The table covers 9 crystals of space group Pa-3. Its columns give the band gap and formation energy. Every value comes from a calculation with PBE in VASP 6.6.1.

```json
[
  {"crystal": "PdS2", "band gap (eV)": 0.00, "formation energy (eV/atom)": -0.2018},
  {"crystal": "SnO2", "band gap (eV)": 0.55, "formation energy (eV/atom)": -1.5420},
  {"crystal": "SnSe2O6", "band gap (eV)": 2.56, "formation energy (eV/atom)": -1.0550},
  {"crystal": "PtSb2", "band gap (eV)": 0.00, "formation energy (eV/atom)": -0.4747},
  {"crystal": "MoTe2", "band gap (eV)": 0.00, "formation energy (eV/atom)": 0.0914},
  {"crystal": "SnS2O6", "band gap (eV)": 1.95, "formation energy (eV/atom)": -1.2514},
  {"crystal": "CoSb2", "band gap (eV)": 0.00, "formation energy (eV/atom)": -0.0212},
  {"crystal": "FeS2", "band gap (eV)": 0.47, "formation energy (eV/atom)": -0.5096},
  {"crystal": "PtP2", "band gap (eV)": 1.02, "formation energy (eV/atom)": -0.7164}
]
```

The crystals that contain oxygen number 3. They have a mean band gap of 1.69 eV. For the rest it is 0.25 eV. In most pairs of crystals, the one with the higher formation energy has the smaller band gap. Check SnSe2O6 and SnO2 for yourself. SnSe2O6 has the higher formation energy (-1.0550 eV/atom, against -1.5420 eV/atom for SnO2), yet its band gap (2.56 eV) is larger than that of SnO2 (0.55 eV).